## Table of band gap, maximum zone-centre phonon frequency without LO shift, mean nearest-neighbour distance and minimum optical phonon frequency for crystals of space group R3m

The table lists the band gap, maximum zone-centre phonon frequency without LO shift, mean nearest-neighbour distance and minimum optical phonon frequency of 11 crystals of space group R3m, calculated with HSE06 in the unnamed plane-wave code.

```
crystal   band gap (eV)  max. phonon at Γ, no LO shift (cm⁻¹)  mean nearest-neighbour distance (Å)  min. optical phonon at Γ (cm⁻¹)
SiC                2.89                                   979                                1.882                            103.0
Ti7TaC4            0.00                                   761                                2.086                            165.9
TaMoCN             0.00                                   743                                2.125                            151.4
V2GaC              0.00                                   708                                2.166                            128.1
GaMo2C             0.00                                   674                                2.256                            116.4
Al2In3P5           1.94                                   452                                2.448                             44.8
ZnInAsSe           0.95                                   235                                2.511                             49.8
CdSnAsP            0.00                                   336                                2.530                             49.8
BaNiCu2            0.00                                   217                                2.592                             42.5
BaNiIr2            0.00                                   235                                2.604                             45.1
GeTe               0.75                                   156                                2.814                            107.1
```

The mean nearest-neighbour distance and the maximum zone-centre phonon frequency without LO shift tend to move in opposite directions across the table. Compare CdSnAsP and ZnInAsSe: the maximum zone-centre phonon frequency without LO shift is higher for CdSnAsP (336 cm⁻¹ as opposed to 235 cm⁻¹), yet the mean nearest-neighbour distance of CdSnAsP is larger, at 2.530 Å against 2.511 Å.